8 crystals of three elements are listed below with their density, minimum direct gap and volume per atom. All values were calculated with LDA in VASP.

<table>
<tr><th>crystal</th><th>density (g/cm³)</th><th>minimum direct gap (eV)</th><th>volume per atom (Å³)</th></tr>
<tr><td>Al3InP4 (Pmm2)</td><td>3.1</td><td>1.39</td><td>21.20</td></tr>
<tr><td>Al4AsP3 (Pmm2)</td><td>2.8</td><td>1.30</td><td>20.71</td></tr>
<tr><td>Sc3BN4 (P3m1)</td><td>3.5</td><td>2.62</td><td>12.03</td></tr>
<tr><td>ScTlO2 (R-3m)</td><td>8.4</td><td>1.07</td><td>13.87</td></tr>
<tr><td>CdCu2O4 (I4_1/a)</td><td>7.0</td><td>0.35</td><td>10.29</td></tr>
<tr><td>ScInN2 (P3m1)</td><td>5.4</td><td>1.57</td><td>14.40</td></tr>
<tr><td>GaAlN2 (R-3m)</td><td>6.0</td><td>2.89</td><td>8.65</td></tr>
<tr><td>SiGe5N8 (I-4)</td><td>5.5</td><td>2.54</td><td>10.79</td></tr>
</table>

In most cases, the volume per atom is smaller where the density is higher. Compare ScTlO2 and GaAlN2: density 8.4 g/cm³ against 6.0 g/cm³, volume per atom 13.87 Å³ against 8.65 Å³. Despite the higher density, ScTlO2 has the larger volume per atom. Why ScTlO2 is denser than GaAlN2 despite more volume per atom: its atoms are heavier on average (70.3 u against 31.2 u). The mean density is 4.0 g/cm³ among the 3 crystals that contain aluminium and 6.0 g/cm³ among the others.